Listed are 15 point defects in crystals that contain lithium with their defect formation energy and density of states near the Fermi level, as calculated by PBE in VASP.

```
crystal,crystal structure,defect,defect formation energy (eV),DOS within 0.4 eV of the Fermi level (states/eV per atom)
LiInMo3O8,P3m1,"O vacancy (next to 1 Li), cell of 25 atoms",5.4,0.07
Li2LuIn,Heusler,"In vacancy, cell of 31 atoms",3.6,0.39
Li2VZnO4,P-6m2,"Li vacancy, cell of 31 atoms",2.7,0.12
LiBe2,cubic Laves,"Li vacancy, cell of 47 atoms",2.3,0.27
LiTiO2,I4_1/amd,"Li vacancy, cell of 31 atoms",1.5,0.36
LiAg,P3m1,"Ag vacancy (site 2 of 2), cell of 35 atoms",0.9,0.34
CaLiMg2,P4/mmm,"Mg interstitial, cell of 33 atoms",0.8,0.59
Li,hcp,"Li vacancy, cell of 47 atoms",0.6,0.44
Li2Zn2GaSb,Pm,"Ga-on-Sb antisite (next to 6 Li and 5 Zn), cell of 36 atoms",0.4,0.24
Li2AlPd,F-43m,"Pd-on-Al antisite, cell of 32 atoms",0.3,0.39
LiGa3,R-3m,"Ga-on-Li antisite, −1.6% biaxial strain in the (111) plane, cell of 36 atoms",0.3,0.35
Li2ZnSi3,P3m1,"Li-on-Si antisite (next to 3 Li and 4 Si), cell of 24 atoms",0.3,0.23
LiB2C4,Cmmm,"C-on-B antisite, cell of 28 atoms",-1.4,0.15
LiGeB4,Pmmm,"Li-on-Ge antisite, cell of 24 atoms",-1.8,0.25
Li3Al2Pd3,Pmm2,"O interstitial, cell of 33 atoms",-4.5,0.36
```

Within this set, the defect formation energy cannot be inferred from the density of states near the Fermi level, as no clear relation between them is seen. If the table is divided, the 3 crystals that contain oxygen give a mean density of states near the Fermi level of 0.18 states/eV per atom, and the others give 0.33 states/eV per atom. All defects are taken as neutral. Their energies refer to exchange of atoms with the pure elements.